Each of the 12 crystals that contain thallium in the table has its formation energy and minimum direct gap listed, as calculated with PBE in Quantum ESPRESSO.

```
crystal              formation energy (eV/atom)  minimum direct gap (eV)
ScTl3F6 (Fm-3m)                         −2.6727                     3.61
Tl3IrF6 (Fm-3m)                         −1.6438                     1.25
Cs3Tl2Cl5 (P4/mmm)                      −1.5761                     3.72
NaTlCl2 (R-3m)                          −1.4284                     3.50
CsTlBr2 (P-3m1)                         −1.3914                     3.28
KTlI2 (P4/mmm)                          −1.1385                     2.91
Tl2BrCl (P4mm)                          −0.9561                     2.05
Tl3I2Br (P-6m2)                         −0.8185                     2.00
In2Tl2IBr2Cl (P4mm)                     −0.7817                     1.54
TlI (rock salt)                         −0.7804                     2.22
Tl2SnPbI6 (P4/mmm)                      −0.6251                     0.78
TlSbTe2 (R-3m)                          −0.2321                     0.18
```

Crystals with a larger minimum direct gap mostly have a lower formation energy. An exception appears with KTlI2 (minimum direct gap 2.91 eV, formation energy −1.1385 eV/atom) and Tl3IrF6 (minimum direct gap 1.25 eV, formation energy −1.6438 eV/atom): the crystal with the larger minimum direct gap, KTlI2, has the higher formation energy. Likewise, TlI has a larger minimum direct gap than Tl3I2Br (2.22 eV and 2.00 eV), but the formation energy of TlI is higher, at −0.7804 eV/atom for TlI against −0.8185 eV/atom for Tl3I2Br. The largest minimum direct gap in the table belongs to Cs3Tl2Cl5, at 3.72 eV. At the other end is TlSbTe2, with 0.18 eV.